## Calculated maximum zone-centre phonon frequency without LO shift, minimum optical phonon frequency, mean nearest-neighbour distance and density for crystals that contain bismuth

Here are maximum zone-centre phonon frequency without LO shift, minimum optical phonon frequency, mean nearest-neighbour distance and density for 11 crystals that contain bismuth. All values come from SevenNet-0 calculations run in SevenNet 0.13.0.

```json
[
  {"crystal": "La2Al3BiO9", "structure": "Cmmm", "max. phonon at Γ, no LO shift (cm⁻¹)": 733, "min. optical phonon at Γ (cm⁻¹)": -142.96, "mean nearest-neighbour distance (Å)": 2.05, "density (g/cm³)": 7.179},
  {"crystal": "Mg2Bi2O7", "structure": "C2/m", "max. phonon at Γ, no LO shift (cm⁻¹)": 718, "min. optical phonon at Γ (cm⁻¹)": -125.24, "mean nearest-neighbour distance (Å)": 2.05, "density (g/cm³)": 5.598},
  {"crystal": "La2TiBiO6", "structure": "P4/mmm", "max. phonon at Γ, no LO shift (cm⁻¹)": 700, "min. optical phonon at Γ (cm⁻¹)": -269.12, "mean nearest-neighbour distance (Å)": 2.17, "density (g/cm³)": 6.944},
  {"crystal": "AlBi3O6", "structure": "Imm2", "max. phonon at Γ, no LO shift (cm⁻¹)": 621, "min. optical phonon at Γ (cm⁻¹)": -38.75, "mean nearest-neighbour distance (Å)": 2.09, "density (g/cm³)": 8.393},
  {"crystal": "ScGe2BiO6", "structure": "Amm2", "max. phonon at Γ, no LO shift (cm⁻¹)": 600, "min. optical phonon at Γ (cm⁻¹)": -124.17, "mean nearest-neighbour distance (Å)": 2.00, "density (g/cm³)": 5.372},
  {"crystal": "Ni3Si5Bi", "structure": "P3m1", "max. phonon at Γ, no LO shift (cm⁻¹)": 352, "min. optical phonon at Γ (cm⁻¹)": 30.94, "mean nearest-neighbour distance (Å)": 2.36, "density (g/cm³)": 6.271},
  {"crystal": "Al2GaBBi4", "structure": "P3m1", "max. phonon at Γ, no LO shift (cm⁻¹)": 327, "min. optical phonon at Γ (cm⁻¹)": -26.52, "mean nearest-neighbour distance (Å)": 2.64, "density (g/cm³)": 6.727},
  {"crystal": "Mg10GaBi", "structure": "C2", "max. phonon at Γ, no LO shift (cm⁻¹)": 217, "min. optical phonon at Γ (cm⁻¹)": 41.58, "mean nearest-neighbour distance (Å)": 3.10, "density (g/cm³)": 3.140},
  {"crystal": "NaBiTeSe", "structure": "R3m", "max. phonon at Γ, no LO shift (cm⁻¹)": 144, "min. optical phonon at Γ (cm⁻¹)": 56.24, "mean nearest-neighbour distance (Å)": 3.07, "density (g/cm³)": 5.953},
  {"crystal": "NaYBi", "structure": "I4/mmm", "max. phonon at Γ, no LO shift (cm⁻¹)": 140, "min. optical phonon at Γ (cm⁻¹)": 42.22, "mean nearest-neighbour distance (Å)": 3.23, "density (g/cm³)": 5.283},
  {"crystal": "NaTl2Bi", "structure": "Heusler", "max. phonon at Γ, no LO shift (cm⁻¹)": 73, "min. optical phonon at Γ (cm⁻¹)": 37.49, "mean nearest-neighbour distance (Å)": 3.45, "density (g/cm³)": 8.427}
]
```

Of all crystals in the table, NaBiTeSe has the highest minimum optical phonon frequency (56.24 cm⁻¹) and La2TiBiO6 the lowest minimum optical phonon frequency (−269.12 cm⁻¹). Minimum optical phonon frequency and maximum zone-centre phonon frequency without LO shift tend to move in opposite directions here: where the minimum optical phonon frequency is higher, the maximum zone-centre phonon frequency without LO shift is mostly lower. Not every pair follows it. For NaBiTeSe the minimum optical phonon frequency is 56.24 cm⁻¹ and for NaTl2Bi it is 37.49 cm⁻¹, but the maximum zone-centre phonon frequency without LO shift of NaBiTeSe (144 cm⁻¹) is higher than that of NaTl2Bi (73 cm⁻¹). On average, the minimum optical phonon frequency is −140.05 cm⁻¹ for the 5 crystals that contain oxygen and 30.32 cm⁻¹ for the others. Reading the phonon frequencies: a negative entry marks an imaginary mode, and that tells us the structure is not stable in this form.